This page gives calculated change in volume per atom, maximum gap near the Fermi level and distance to the site's neighbours for 15 point defects in crystals that contain phosphorus. The calculations were done in the unnamed plane-wave code at the PBEsol level.

```
crystal	crystal structure	defect	change in volume (%)	max. gap near the Fermi level (eV)	mean distance to neighbours (Å)
AlPO4	I-4	12.5% Si, −1.5% biaxial strain in the (001) plane	-0.4	5.6	1.64
InPS4	C2	Si-doped, +0.75% biaxial strain in the (100) plane, cell of 30 atoms	-0.4	2.2	2.12
AlGaInP3	P3m1	Zn-doped, cell of 24 atoms	-0.7	1.1	2.36
Al2AsP	P3m1	C-doped, cell of 48 atoms	-2.3	1.0	2.02
RuP4	P-1	Ir-doped, cell of 30 atoms	0.3	1.0	2.38
Na2Ge3P3	C2/m	Ba-doped, cell of 32 atoms	2.0	0.9	3.43
Al3In3SbAs3P2	P31m	Ga-doped, cell of 36 atoms	0.0	0.7	2.49
Al4Ga3AsP6	R3m	Ge-doped, cell of 42 atoms	0.2	0.7	2.39
GaP	zinc blende	W-doped, cell of 32 atoms	0.3	0.6	2.33
Ga3In4AsP6	Cm	Se-doped, cell of 28 atoms	1.9	0.6	2.64
Al2Ga4P5N	C2	12.5% Ge	0.5	0.6	2.29
Al3SbAsP	Cm	Ge-doped, cell of 36 atoms	-1.3	0.5	2.48
Zn3P2	P4_2/nmc	C-doped, cell of 40 atoms	-3.0	0.4	2.11
CdGeP2	I-42d	25% Si	1.4	0.3	2.47
CaP	P-62m	Sb-doped, cell of 72 atoms	0.9	0.2	2.58
```

On the whole, the change in volume per atom and the distance to the site's neighbours go up together: a larger change in volume per atom tends to come with a larger distance to the site's neighbours. The trend breaks for Al2Ga4P5N with 12.5% Ge and Ge-doped Al3SbAsP. Al2Ga4P5N with 12.5% Ge has a change in volume per atom of 0.5 % and Ge-doped Al3SbAsP one of -1.3 %, yet the distance to the site's neighbours is 2.29 Å for Al2Ga4P5N with 12.5% Ge and 2.48 Å for Ge-doped Al3SbAsP, so smaller for Al2Ga4P5N with 12.5% Ge. In terms of change in volume per atom, C-doped Zn3P2 sits at the low end with -3.0 % and Ba-doped Na2Ge3P3 at the high end with 2.0 %.